Density of states near the Fermi level and Fermi velocity across elemental crystals

The table below lists the density of states near the Fermi level and Fermi velocity of 17 elemental crystals, all calculated with LDA (VWN) in FLEUR MaX-R8.1. Before these calculations, the structures had been relaxed with a different method, PBEsol.

| crystal | structure | DOS within 0.2 eV of the Fermi level (states/eV per atom) | mean Fermi velocity (×10⁵ m/s) |
|---|---|---|---|
| Pr | fcc | 6.4 | 1.388 |
| Pd | hcp | 2.3 | 2.548 |
| Ni | hcp | 2.0 | 1.961 |
| Ni | bcc | 1.9 | 2.554 |
| Rh | hcp | 1.6 | 3.951 |
| Co | bcc | 1.6 | 2.966 |
| Ca | bcc | 1.5 | 2.703 |
| Mo | hcp | 1.3 | 5.221 |
| Rb | bcc | 0.9 | 7.213 |
| Rb | hcp | 0.9 | 6.551 |
| Re | fcc | 0.9 | 7.390 |
| Re | hcp | 0.9 | 5.595 |
| Pb | hcp | 0.5 | 10.405 |
| Sn | fcc | 0.5 | 14.920 |
| Sn | I4_1/amd | 0.5 | 12.740 |
| Au | hcp | 0.3 | 12.901 |
| Ga | Cmce | 0.2 | 7.763 |

There is a general tendency for the Fermi velocity to be lower when the density of states near the Fermi level is higher, but it is a tendency, not a strict rule. Sn (fcc) and Ga go against the trend. The density of states near the Fermi level is higher for Sn (fcc) (0.5 states/eV per atom versus 0.2 states/eV per atom), but the Fermi velocity of Sn (fcc) (14.920 ×10⁵ m/s) is higher than that of Ga (7.763 ×10⁵ m/s).